### Calculated formation energy and density of crystals of space group I4_1/amd

Here is what I got for 9 crystals of space group I4_1/amd. The table lists their formation energy and density, all calculated with PBEsol in Quantum ESPRESSO 7.5.

```
crystal  formation energy (eV/atom)  density (g/cm³)
Li3InN2                     −0.1820             3.96
MoB2                        −0.3522             7.60
ZnAg2O4                     −0.3754             6.29
ScInN2                      −0.9289             6.55
BiO2                        −0.9543             7.58
V2N                         −1.0225             6.16
Cu2SiO4                     −1.4495             4.93
HfGeO4                      −2.6661             7.53
LaVO4                       −3.1066             4.69
```

Of all the entries, Li3InN2 comes out with the highest formation energy (−0.1820 eV/atom), while the lowest formation energy belongs to LaVO4 (−3.1066 eV/atom). I can't see any clear relation between the density and the formation energy in this table.